Outward shift of the neighbours, defect formation energy and maximum shift of a host atom of sulfur vacancies

The outward shift of the neighbours, defect formation energy and maximum shift of a host atom of 8 sulfur vacancies were calculated with VASP at the PBE+D3(BJ) level and are collected in the table.

```
crystal     crystal structure                                               defect  mean outward shift of neighbours (Å)  defect formation energy (eV)  max. shift of a host atom (Å)
Hf2TeSe2S                P3m1                          S vacancy, cell of 23 atoms                                   0.0                          4.60                          0.036
ZrHf3Se3S5                 Pm            S vacancy (site 4 of 5), cell of 23 atoms                                   0.1                          4.30                          0.084
HfSeS                    P3m1                          S vacancy, cell of 26 atoms                                   0.3                          4.12                          0.318
Mo4TeSeS6                P3m1            S vacancy (site 2 of 6), cell of 35 atoms                                   0.0                          3.39                          0.081
HfTiSe2S2                  Pm  S vacancy (next to 2 Hf and 1 Ti), cell of 23 atoms                                   0.3                          3.24                          0.364
NbW3S8                   Pmm2            S vacancy (site 2 of 4), cell of 23 atoms                                  −0.1                          3.07                          0.087
ReSnS4                  P-6m2           S vacancy (next to 3 Sn), cell of 23 atoms                                  −0.1                          1.35                          0.158
TiSn3S8                    Pm            S vacancy (site 6 of 8), cell of 23 atoms                                   0.1                          1.34                          0.418
```

The S vacancy in TiSn3S8 has the largest maximum shift of a host atom in the table (0.418 Å), and the S vacancy in Hf2TeSe2S the smallest maximum shift of a host atom (0.036 Å). On the whole, the defect formation energy is lower where the maximum shift of a host atom is larger. Not every pair fits. The S vacancy in HfSeS has a maximum shift of a host atom of 0.318 Å and the S vacancy in NbW3S8 one of 0.087 Å, yet the defect formation energy of the S vacancy in HfSeS (4.12 eV) is higher than that of the S vacancy in NbW3S8 (3.07 eV). The S vacancy in HfTiSe2S2 and the S vacancy in ReSnS4 are a further exception: the S vacancy in HfTiSe2S2 has the larger maximum shift of a host atom (0.364 Å against 0.158 Å), yet its defect formation energy is higher (3.24 eV against 1.35 eV).